Please find below the elastic constant C11 and band gap of 13 crystals that contain gallium, which I calculated with r2SCAN+rVV10 in VASP. Unlike the other columns, the mean atomic mass is taken from the formula rather than from the calculations.

| crystal | structure | C11 (GPa) | band gap (eV) | mean atomic mass (u) |
|---|---|---|---|---|
| GaTlSe2 | I4/mcm | 51.29 | 0.75 | 108.01 |
| Lu2MgGa | Heusler | 77.75 | 0.00 | 110.99 |
| GaIn3As4 | P-43m | 92.42 | 0.25 | 89.23 |
| GaIn3P4 | P-43m | 110.13 | 1.26 | 67.26 |
| Ga3As2P | I-4m2 | 154.43 | 1.42 | 65.00 |
| ScGa3 | Cu3Au type | 155.41 | 0.00 | 63.53 |
| Y6AlGaC2 | Fm-3m | 191.56 | 0.00 | 65.42 |
| GaIn3N4 | P-43m | 204.24 | 0.28 | 58.78 |
| GaP | P-6m2 | 223.00 | 1.24 | 50.35 |
| BaGaO2F | P4/mmm | 260.30 | 1.71 | 51.61 |
| GaNi3 | Cu3Au type | 273.42 | 0.00 | 61.45 |
| GaN | P-6m2 | 435.75 | 1.73 | 41.87 |
| ScGaN2 | R-3m | 449.23 | 1.83 | 35.67 |

The elastic constant C11 and the mean atomic mass tend to move in opposite directions: crystals with a higher elastic constant C11 mostly show a lower mean atomic mass. An exception can be seen in GaNi3, whose elastic constant C11 (273.42 GPa) is higher than that of GaP (223.00 GPa), while its mean atomic mass (61.45 u) is higher than that of GaP (50.35 u).